Using VASP 6.6.1 with r2SCAN, band gap and formation energy were calculated for 14 crystals of four elements. The table gives the results.

```
crystal              band gap (eV)  formation energy (eV/atom)
NiCu2Pd3Sn2 (Pmmm)            0.00                      −0.247
Zr3Mo3C2N4 (P-3m1)            0.00                      −0.523
CoNi2PtSi4 (Pm)               0.00                      −0.537
Ni3Pd2IrSi3 (Amm2)            0.00                      −0.590
Ti3Mo3C2N4 (P-3m1)            0.00                      −0.725
ZrHfTi2Si4 (Pmmm)             0.00                      −0.483
Ba3In2Te3O3 (Imm2)            0.00                      −1.619
CdHg4Te4Se (P1)               0.00                      −0.279
TiNbVN3 (P3m1)                0.00                      −1.431
Hf3SnPb2O9 (P4/mmm)           2.58                      −2.763
KScHf2O6 (I-42m)              3.61                      −3.457
MgAlGaO4 (R3m)                3.68                      −2.658
SrHf2PbO6 (P4/mmm)            3.74                      −3.283
Hf4ZnCdO10 (Amm2)             4.14                      −3.244
```

In general, the band gap falls as the formation energy rises, with a few departures. Hf4ZnCdO10 and KScHf2O6 go against this: Hf4ZnCdO10 has the higher formation energy (−3.244 eV/atom against −3.457 eV/atom), yet its band gap is larger, 4.14 eV against 3.61 eV. The formation energy ranges from −3.457 eV/atom for KScHf2O6 to −0.247 eV/atom for NiCu2Pd3Sn2.